### Films that contain antimony compared by mean nearest-neighbour distance, ionisation energy and band gap

For 6 films that contain antimony, the following table gives the mean nearest-neighbour distance, ionisation energy and band gap as calculated with PBE+D4 in CP2K 2026.2.

```
crystal	crystal structure	film	mean nearest-neighbour distance (Å)	ionisation energy (eV)	band gap (eV)
B2SbAs(11-20)	R3m	3.5 Å	2.0475	4.953	1.018
In3SbP2(100)	Imm2	8.7 Å	2.5995	4.939	1.097
GaInSbN(11-20)	P3m1	7.8 Å	2.1549	4.502	0.200
Cd2SbAs(010)	–	8 Å, Sb at the surface	2.6582	4.192	0.472
In5Sb2P3(110)	–	10 Å, Sb at the surface	2.5790	4.094	0.172
SrCaSbI(110)	P4/mmm	13.2 Å	3.1820	3.551	0.381
```

Looking down the mean nearest-neighbour distance column, the largest value belongs to SrCaSbI(110) (3.1820 Å) and the smallest to B2SbAs(11-20) (2.0475 Å). A higher ionisation energy mostly goes with a smaller mean nearest-neighbour distance in this table, although the trend is not strict. Not every crystal fits, though. In3SbP2(100) has a higher ionisation energy than GaInSbN(11-20) (4.939 eV against 4.502 eV), yet a larger mean nearest-neighbour distance (2.5995 Å against 2.1549 Å). B2SbAs(11-20) and In3SbP2(100) are almost twins in ionisation energy (4.953 eV and 4.939 eV) but not in mean nearest-neighbour distance, where they reach 2.0475 Å and 2.5995 Å.